Calculated density of states near the Fermi level and net spin moment per atom (method r2SCAN, code VASP) are tabulated for 6 films with (100) faces. All calculations start from structures previously relaxed with LDA.

```json
[
  {"crystal": "Fe2CoNi2Pt(100)", "crystal structure": "–", "film": "12 Å, Pt at the surface", "DOS within 0.2 eV of the Fermi level (states/eV per atom)": 0.67, "net moment per atom (μB)": 1.49},
  {"crystal": "CoRh(100)", "crystal structure": "Pmmn", "film": "6.5 Å", "DOS within 0.2 eV of the Fermi level (states/eV per atom)": 0.84, "net moment per atom (μB)": 1.51},
  {"crystal": "Mn3P2Te(100)", "crystal structure": "–", "film": "8 Å, Te at the surface", "DOS within 0.2 eV of the Fermi level (states/eV per atom)": 0.46, "net moment per atom (μB)": 1.24},
  {"crystal": "Fe2Ni3(100)", "crystal structure": "C2/m", "film": "10.6 Å", "DOS within 0.2 eV of the Fermi level (states/eV per atom)": 0.81, "net moment per atom (μB)": 1.56},
  {"crystal": "Mn3AsP2(100)", "crystal structure": "–", "film": "8 Å, As at the surface", "DOS within 0.2 eV of the Fermi level (states/eV per atom)": 0.44, "net moment per atom (μB)": 1.20},
  {"crystal": "FeCoNi(100)", "crystal structure": "C2/m", "film": "17.8 Å", "DOS within 0.2 eV of the Fermi level (states/eV per atom)": 0.80, "net moment per atom (μB)": 1.69}
]
```

A higher density of states near the Fermi level mostly goes with a larger net spin moment per atom. The trend does not hold for CoRh(100) compared with FeCoNi(100). With a density of states near the Fermi level of 0.84 states/eV per atom against 0.80 states/eV per atom, CoRh(100) still has the smaller net spin moment per atom, 1.51 μB against 1.69 μB.